The table below holds 13 crystals that contain iron. Its columns give the net spin moments per atom. The values come from calculations with PBE in CP2K 2026.2. A note on structures. These were relaxed with PBEsol before the calculations here. A note on the mass column. No calculation is needed for it. It comes from the chemical formula alone.

| crystal | net moment per atom (μB) | mean atomic mass (u) |
|---|---|---|
| Sr2TiFeO6 (P4/mmm) | 0.3 | 37.5 |
| Sr2FeCuO6 (Fm-3m) | 0.0 | 39.1 |
| MnCrFe8Si2B4 (I4/m) | 1.0 | 40.8 |
| SrFeAgO3 (P2/m) | 0.5 | 49.9 |
| LaScFeBiO6 (R3) | 0.5 | 54.5 |
| FeCo (CsCl type) | 2.3 | 57.4 |
| GaFe2 (P6/mmm) | 0.0 | 60.5 |
| Ga2Fe3Mo3 (R-3m) | 0.4 | 74.4 |
| FePd (R-3m) | 1.6 | 81.1 |
| In2FeCu4W (R-3m) | 0.0 | 90.4 |
| FeNi2Pt (Pmmm) | 0.0 | 92.1 |
| HfFe2 (cubic Laves) | 1.1 | 96.7 |
| FeW3 (Fm-3m) | 0.5 | 151.8 |

Look at the net spin moment per atom and mean atomic mass columns side by side. No clear trend appears in this set.